## A table of mean nearest-neighbour distance and maximum atomic spin moment for crystals of four elements

Below are the mean nearest-neighbour distance and maximum atomic spin moment of 12 crystals of four elements. They come from PBEsol calculations in VASP 6.6.1. The mean atomic mass follows directly from the composition. It is not computed.

| crystal | mean nearest-neighbour distance (Å) | mean atomic mass (u) | max. spin moment of an atom (μB) |
|---|---|---|---|
| InCoAgPd3 (P3m1) | 2.645 | 100.1 | 1.94 |
| MnCo3Ni2Pt2 (C2/m) | 2.543 | 92.4 | 3.10 |
| La3Fe4Ir4B6 (Fmm2) | 2.222 | 86.7 | 0.85 |
| Fe3Co4Ni4Pt (Pmm2) | 2.464 | 69.4 | 2.75 |
| Ti3Co2PdGe3 (Amm2) | 2.444 | 65.1 | 0.22 |
| ScFeBi2O6 (P4/mmm) | 2.072 | 61.5 | 2.30 |
| ZnCoSeO (P3m1) | 2.064 | 54.8 | 2.34 |
| Zn4Fe4CO (Pmmm) | 2.098 | 51.3 | 2.65 |
| FeCoSb2O6 (R3) | 1.960 | 45.4 | 3.63 |
| Sc2FeBiO6 (Cm) | 1.934 | 45.1 | 3.83 |
| MnGa2SnO6 (P-6m2) | 2.010 | 40.9 | 3.35 |
| Sc2MnFeO6 (R-3) | 1.955 | 29.7 | 3.53 |

The maximum atomic spin moment is largest for Sc2FeBiO6, at 3.83 μB, and smallest for Ti3Co2PdGe3, at 0.22 μB. The maximum atomic spin moment largely runs against the mean nearest-neighbour distance. Crystals with a larger mean nearest-neighbour distance mostly show a smaller maximum atomic spin moment. Compare MnCo3Ni2Pt2 with ScFeBi2O6. The mean nearest-neighbour distance of MnCo3Ni2Pt2 is larger, at 2.543 Å against 2.072 Å. But its maximum atomic spin moment is larger, at 3.10 μB against 2.30 μB. With similar mean nearest-neighbour distances of 2.464 Å and 2.444 Å, Fe3Co4Ni4Pt and Ti3Co2PdGe3 still differ in maximum atomic spin moment, at 2.75 μB and 0.22 μB. The 7 crystals that contain oxygen have a mean maximum atomic spin moment of 3.09 μB. The others have a mean of 1.77 μB. Calculations of this kind cannot confirm that each crystal can be made. Some of them exist only on paper.